## Calculated band gaps for crystals that contain oxygen

The table below lists the band gaps of 13 crystals that contain oxygen, calculated with GLLB-SC in GPAW 26.7.0. Before these calculations were made, the crystal structures had been relaxed with a different method, PBE. The mean atomic mass in the table is not a result of the calculations but follows directly from the formula.

| crystal | mean atomic mass (u) | band gap (eV) |
|---|---|---|
| Zn2SO (P-4m2) | 45 | 1.610 |
| GaInCd2O5 (P6_3/mmc) | 54 | 1.729 |
| BiSbO4 (Cmmm) | 66 | 2.009 |
| BaTi2PbO6 (Fm-3m) | 54 | 3.499 |
| HfSnO4 (P-4m2) | 60 | 3.706 |
| BaSrTi2O6 (Fm-3m) | 42 | 3.733 |
| SnSiO4 (Cmmm) | 35 | 4.069 |
| HfTiO4 (P2/c) | 48 | 5.179 |
| LiNbO3 (R3c) | 30 | 6.016 |
| YScO3 (P6_3/mmc) | 36 | 6.301 |
| ZrO2 (P4_2/nmc) | 41 | 7.158 |
| ZrSiO4 (I4_1/amd) | 31 | 8.008 |
| Mg2SiO4 (spinel) | 20 | 8.431 |

In the table, Mg2SiO4 has the largest band gap and Zn2SO the smallest, with values of 8.431 eV and 1.610 eV respectively. In most cases, a crystal with a higher mean atomic mass has a smaller band gap, though this should be read as a tendency rather than a strict rule. Looking closely, HfSnO4 and Zn2SO do not fit the pattern. The mean atomic mass is 60 u for HfSnO4 and 45 u for Zn2SO, while the band gap is 3.706 eV for HfSnO4 and 1.610 eV for Zn2SO, so the band gap of HfSnO4 is larger. Among the crystals, 3 contain silicon. Their band gap averages 6.836 eV, and that of the others averages 4.094 eV.